# Data set: maximum shift of a host atom and defect formation energy of point defects in crystals that contain hafnium

Included here are 11 point defects in crystals that contain hafnium, each with its maximum shift of a host atom and defect formation energy. The calculations were carried out in SevenNet at the SevenNet-l3i5 level.

\begin{tabular}{lrrrr}
\hline
crystal & crystal structure & defect & max. shift of a host atom (Å) & defect formation energy (eV) \\
\hline
HfTi3N4 & Pm-3m & O interstitial, cell of 33 atoms & 0.49 & 0.011 \\
ZrHfO4 & Pc & Zr vacancy, cell of 23 atoms & 0.38 & 15.601 \\
HfBe5 & P6/mmm & Be-on-Hf antisite, cell of 54 atoms & 0.34 & 0.141 \\
HfCo2Si2 & I4/mmm & Si vacancy, cell of 24 atoms & 0.24 & 2.749 \\
HfFe2 & cubic Laves & Hf vacancy, cell of 23 atoms & 0.20 & 1.603 \\
Hf3TiC2N2 & R3m & Hf vacancy (site 3 of 3), cell of 31 atoms & 0.13 & 5.439 \\
ZrHfTiN3 & P3m1 & Zr vacancy, cell of 23 atoms & 0.12 & 2.715 \\
Zr2Hf2CN3 & P-3m1 & Zr vacancy, cell of 31 atoms & 0.11 & 4.001 \\
HfTiN & Cmmm & Ti-on-Hf antisite, cell of 24 atoms & 0.09 & -0.013 \\
ZrHfN2 & P-3m1 & N vacancy (next to 3 Hf and 3 Zr), cell of 31 atoms & 0.07 & 3.255 \\
Zr3HfO8 & I-42m & Hf-on-Zr antisite (site 2 of 2), cell of 24 atoms & 0.03 & -0.574 \\
\hline
\end{tabular}

No consistent link between defect formation energy and maximum shift of a host atom is apparent in these data. The values of maximum shift of a host atom span from 0.03 Å (the Hf-on-Zr antisite in Zr3HfO8) up to 0.49 Å (the O interstitial in HfTi3N4).